### Crystals of three elements, with calculated net spin moment per atom, formation energy and volume per atom

This table gives the net spin moment per atom, formation energy and volume per atom of 10 crystals of three elements. The values come from PBE calculations run in VASP. The mean atomic mass follows directly from the formula of each crystal.

| crystal | net moment per atom (μB) | formation energy (eV/atom) | volume per atom (Å³) | mean atomic mass (u) |
|---|---|---|---|---|
| Ni3Ir9C5 (P-62m) | 0.21 | 0.56 | 11.6 | 115.65 |
| YMn8Fe4 (I4/mmm) | 0.30 | 0.01 | 12.5 | 57.83 |
| Ni4Ag3Sn11 (Amm2) | 0.00 | −0.04 | 20.7 | 103.57 |
| FeNiAs8 (C2/c) | 0.00 | −0.10 | 19.1 | 71.39 |
| Sc5Mn2B7 (Cmmm) | 0.00 | −0.14 | 13.0 | 29.31 |
| MnCoB8 (P2/m) | 0.11 | −0.17 | 7.2 | 20.04 |
| Zn5Co8B4 (Cmmm) | 0.00 | −0.18 | 10.1 | 49.51 |
| YCrB2 (P6_3/mmc) | 0.00 | −0.24 | 13.2 | 40.63 |
| Na3FeP2 (Ibam) | 0.00 | −0.35 | 21.1 | 31.13 |
| TiGa3O6 (R3) | 0.09 | −2.02 | 10.4 | 35.30 |

- As a rule, a higher mean atomic mass comes with a higher formation energy. The trend is clear but not strict.
- YCrB2 and Sc5Mn2B7 go against this tendency. YCrB2 has the higher mean atomic mass of the two (40.63 u against 29.31 u). Yet its formation energy is lower (−0.24 eV/atom against −0.14 eV/atom).
- Split the table by whether the crystals contain nickel. The 3 that do have a mean formation energy of 0.14 eV/atom. The others average −0.44 eV/atom.
- Ni3Ir9C5 has the highest formation energy, with 0.56 eV/atom. TiGa3O6 has the lowest, with −2.02 eV/atom.

Measured volumes are usually slightly smaller than those from PBE. The calculated densities are thus slightly too low.